# Current results on mean nearest-neighbour distance and maximum atomic spin moment for crystals of two elements

This report covers 9 crystals of two elements. For each of them I calculated the mean nearest-neighbour distance and maximum atomic spin moment with r2SCAN+rVV10 in the unnamed code, and the table gives the values.

| crystal | structure | mean nearest-neighbour distance (Å) | max. spin moment of an atom (μB) |
|---|---|---|---|
| VSe2 | P6_3/mmc | 2.4916 | 1.1 |
| Co2B | antifluorite | 2.0826 | 1.1 |
| NiO | rock salt | 2.0878 | 1.7 |
| MnB | I4_1/amd | 1.9900 | 2.3 |
| CoCl2 | CdI2 type | 2.4280 | 2.6 |
| Fe7Ru | Fm-3m | 2.6001 | 3.0 |
| FeNi3 | Cu3Au type | 2.4762 | 3.2 |
| MnPt | CsCl type | 2.6864 | 4.1 |
| MnI2 | C2/m | 2.8939 | 4.5 |

MnI2 comes out with the largest mean nearest-neighbour distance in the table, 2.8939 Å, while the smallest mean nearest-neighbour distance, 1.9900 Å, belongs to MnB. Broadly, a crystal with a larger maximum atomic spin moment also has a larger mean nearest-neighbour distance in these results. I note an exception in MnB compared with VSe2: its maximum atomic spin moment is larger (2.3 μB versus 1.1 μB), while its mean nearest-neighbour distance is smaller (1.9900 Å versus 2.4916 Å).